Here we look at 9 crystals of space group I4/mmm that contain rubidium. For each one, the table gives the bulk modulus, Poisson's ratio and shear modulus, calculated with PBEsol using VASP.

```
crystal	bulk modulus (GPa)	Poisson's ratio	shear modulus (GPa)
Rb	3.0	0.35	1
Cs2Rb2Br2O	13.8	0.32	6
CsRbIBr	14.5	0.28	8
Rb2PtH4	15.7	0.30	7
Rb2K2Br2O	16.4	0.28	8
RbO2	25.9	0.37	8
Rb2HgO2	28.2	0.31	12
Rb2NiO2	28.4	0.30	13
Rb2MgF4	45.6	0.29	23
```

The crystal with the highest bulk modulus is Rb2MgF4 (45.6 GPa), and the one with the lowest bulk modulus is Rb (3.0 GPa). There is a tendency in the table: where the bulk modulus is higher, the shear modulus is usually higher as well. It is a tendency, not a strict law, so some crystals may not follow it. One exception is given by Rb2PtH4 and CsRbIBr, with values of bulk modulus of 15.7 GPa and 14.5 GPa and values of shear modulus of 7 GPa and 8 GPa. Here the crystal with the higher bulk modulus, Rb2PtH4, has the lower shear modulus.